### A comparison of elastic constant C33 and maximum zone-centre phonon frequency without LO shift among crystals that contain tin

For each of 14 crystals that contain tin, we calculated the elastic constant C33 and maximum zone-centre phonon frequency without LO shift with PET-OMat-S, using UPET.

| crystal | C33 (GPa) | max. phonon at Γ, no LO shift (cm⁻¹) |
|---|---|---|
| In2Au9Sn (P-3m1) | 89 | 118.6 |
| AuSn (NiAs type) | 127 | 152.6 |
| CuAg2Sn (P3m1) | 122 | 180.2 |
| CuAgPdSn (R3m) | 167 | 180.7 |
| FeIr3Sn4 (R3) | 192 | 195.2 |
| Ge5Sn2Pb3 (I-4m2) | 58 | 200.2 |
| HfGe2Sn (R3m) | 82 | 204.6 |
| Mg3SnTe2S2 (P4/mmm) | 71 | 289.0 |
| HfMn6Ge2Sn4 (P6/mmm) | 233 | 296.7 |
| Mg8SiGe2Sn (I4/mmm) | 93 | 305.5 |
| Co3PtSnS2 (R-3m) | 211 | 413.7 |
| ZrGeSnC (P3m1) | 198 | 601.2 |
| Ge2Sn5C3 (R3m) | 54 | 605.1 |
| MoSnPbC (P3m1) | 49 | 761.7 |

We see no consistent pattern linking elastic constant C33 to maximum zone-centre phonon frequency without LO shift among these crystals. The maximum zone-centre phonon frequency without LO shift ranges from 118.6 cm⁻¹ for In2Au9Sn to 761.7 cm⁻¹ for MoSnPbC.

A calculation of this type does not establish that a crystal can be made, and several of the crystals here exist only on paper.